Listed below are the gap between filled and empty levels and defect formation energy of 9 point defects in crystals that contain iodine, each of them calculated at the r2SCAN+D3(BJ) level with GPAW.

```
crystal  crystal structure                                     defect  gap between filled and empty levels (eV)  defect formation energy (eV)
Cd2I3Cl               R-3m         Cl-on-I antisite, cell of 24 atoms                                     2.464                         -0.59
SbSeI                 Pnma               Se vacancy, cell of 23 atoms                                     1.601                          1.47
BiSI                  Pnma           S interstitial, cell of 25 atoms                                     1.507                          1.27
BiSeI                 Pnma          Se interstitial, cell of 25 atoms                                     1.256                          1.48
Mg3ICl5               P31m          Cl interstitial, cell of 28 atoms                                     1.042                          1.66
BiI                   C2/m  I vacancy (site 1 of 2), cell of 23 atoms                                     0.278                          1.33
ZrIN                  R-3m               Zr vacancy, cell of 23 atoms                                     0.000                         10.41
SbSI                  Pnma               Sb vacancy, cell of 23 atoms                                     0.000                          2.77
BiTeI                 P3m1               Bi vacancy, cell of 26 atoms                                     0.000                          3.43
```

Looking across the table, the defect formation energy is mostly lower where the gap between filled and empty levels is larger, even if this does not hold for every pair of crystals. The Se interstitial in BiSeI runs against this tendency: its gap between filled and empty levels of 1.256 eV is larger than that of the I vacancy in BiI (0.278 eV), yet its defect formation energy, 1.48 eV, is higher than the 1.33 eV found for the I vacancy in BiI.

The defects considered here are neutral, and their energies refer to atoms exchanged with the pure elements.